Below are 7 crystals of space group I4/mmm. For each, the table gives mean nearest-neighbour distance and Young's modulus, calculated with r2SCAN+rVV10 in VASP 6.6.1.

```
crystal      mean nearest-neighbour distance (Å)  Young's modulus (GPa)
PdBi2                                      2.965                  45.24
Zr2Pd                                      2.892                 139.78
Hf2Pd                                      2.861                 160.12
TaSi2                                      2.671                 368.83
Al2Ru                                      2.582                 335.24
CrSi2                                      2.444                 448.48
Ba2ScGaO4F2                                2.171                 201.97
```

Look at Young's modulus and mean nearest-neighbour distance side by side. A higher Young's modulus usually comes with a smaller mean nearest-neighbour distance. One exception is TaSi2 compared with Ba2ScGaO4F2. The Young's modulus of TaSi2 is higher (368.83 GPa against 201.97 GPa). Its mean nearest-neighbour distance, 2.671 Å, is still larger than the 2.171 Å of Ba2ScGaO4F2.